Minimum direct gap and electron affinity in films with (11-20) faces, calculated values

HSEsol calculations in VASP 6.6.1 supply the minimum direct gap and electron affinity for the 13 films with (11-20) faces of this table. The geometries used here had been relaxed with PBEsol.

| crystal | crystal structure | film | minimum direct gap (eV) | electron affinity (eV) |
|---|---|---|---|---|
| AlBSbAs(11-20) | R3m | 5.8 Å | 0.6 | 4.2 |
| Al2InAsP2(11-20) | P3m1 | 4.0 Å | 2.8 | 3.5 |
| KBrO3(11-20) | R3m | 8.9 Å | 5.7 | 2.0 |
| Cd3Ge5Pb2N10(11-20) | – | 8 Å, Pb at the surface | 1.4 | 4.0 |
| CdO(11-20) | wurtzite | 7.3 Å | 1.9 | 5.0 |
| AlIn2AsP2(11-20) | P3m1 | 4.1 Å | 2.7 | 3.5 |
| Zn2Hg2TeS3(11-20) | – | 8 Å, Te at the surface | 2.3 | 3.7 |
| Al2SbP(11-20) | P3m1 | 6.1 Å | 1.4 | 4.5 |
| Zn2SeS(11-20) | R3m | 3.9 Å | 3.7 | 2.9 |
| Na4H2BrCl(11-20) | – | 7 Å, Br at the surface | 4.3 | 1.5 |
| ScInN2(11-20) | P3m1 | 5.3 Å | 2.1 | 3.3 |
| AlGaPN(11-20) | P3m1 | 7.0 Å | 2.1 | 3.6 |
| CaScTlN2(11-20) | R3m | 6.8 Å | 2.1 | 2.1 |

The electron affinity ranges from 1.5 eV for Na4H2BrCl(11-20) to 5.0 eV for CdO(11-20). Where the minimum direct gap is larger, the electron affinity is usually smaller. One exception is Al2InAsP2(11-20). It has a larger minimum direct gap than CaScTlN2(11-20), 2.8 eV against 2.1 eV, but a larger electron affinity, 3.5 eV against 2.1 eV.